A table of point defects in crystals that contain oxygen with their density of states near the Fermi level, defect formation energy and maximum shift of a host atom

For 7 point defects in crystals that contain oxygen, the table gives the density of states near the Fermi level, defect formation energy and maximum shift of a host atom. These are calculated values, obtained with PBEsol in VASP.

```
crystal	crystal structure	defect	DOS within 0.4 eV of the Fermi level (states/eV per atom)	defect formation energy (eV)	max. shift of a host atom (Å)
TiIrO4	P-42_1m	O vacancy (next to 1 Ir and 2 Ti), cell of 23 atoms	0.373	3.506	0.327
IrSnO4	I4_1md	Sn-on-Ir antisite, cell of 24 atoms	0.323	-2.721	0.064
Ta6O	C2/m	N interstitial, cell of 29 atoms	0.522	-2.333	0.241
Ag3O4	P2_1/c	O vacancy (site 1 of 2), cell of 27 atoms	0.389	0.913	0.308
BaNb2PbO6	Fm-3m	Ba interstitial, cell of 31 atoms	0.333	6.379	1.569
CuO	P4_2/mmc	H interstitial, cell of 33 atoms	0.523	0.215	0.984
TiWO4	P-42_1m	Ti-on-W antisite, cell of 24 atoms	0.431	-3.661	0.122
```

If we compare two crystals, the one with the larger maximum shift of a host atom will in most cases also have the higher defect formation energy. The H interstitial in CuO and the O vacancy in TiIrO4 go against the tendency. Although the maximum shift of a host atom of the H interstitial in CuO is larger (0.984 Å versus 0.327 Å), its defect formation energy is lower than that of the O vacancy in TiIrO4 (0.215 eV versus 3.506 eV).

The energies below are for neutral defects, with atoms exchanged with the pure elements.